### Crystals of space group P-62m, computed band gap and effective electron mass

The table holds calculated band gap and effective electron mass of 6 crystals of space group P-62m. Method: PBE. Program: SIESTA 5.4.2. Unlike the other values, the mean atomic mass is fixed by the formula.

| crystal | band gap (eV) | mean atomic mass (u) | electron mass (mₑ) |
|---|---|---|---|
| KO | 2.1 | 27.5 | 0.87 |
| NaO | 1.7 | 19.5 | 0.73 |
| K5AgSe3 | 1.1 | 60.0 | 0.26 |
| Cs5AgSe3 | 1.0 | 112.1 | 0.27 |
| Rb5AgSe3 | 0.9 | 85.8 | 0.25 |
| Rb5CuSe3 | 0.5 | 80.9 | 0.23 |

Sorted by effective electron mass, the crystals show a mostly rising band gap. A crystal with a larger effective electron mass usually has a larger band gap. Compare Cs5AgSe3 and K5AgSe3. For Cs5AgSe3, the effective electron mass is 0.27 mₑ, for K5AgSe3 it is 0.26 mₑ. So the effective electron mass of Cs5AgSe3 is larger. But the band gap of Cs5AgSe3, 1.0 eV, is smaller than that of K5AgSe3, 1.1 eV. The band gap is largest for KO (2.1 eV) and smallest for Rb5CuSe3 (0.5 eV). Going down the group, the band gap changes direction: K5AgSe3 1.1 eV, Rb5AgSe3 0.9 eV, Cs5AgSe3 1.0 eV.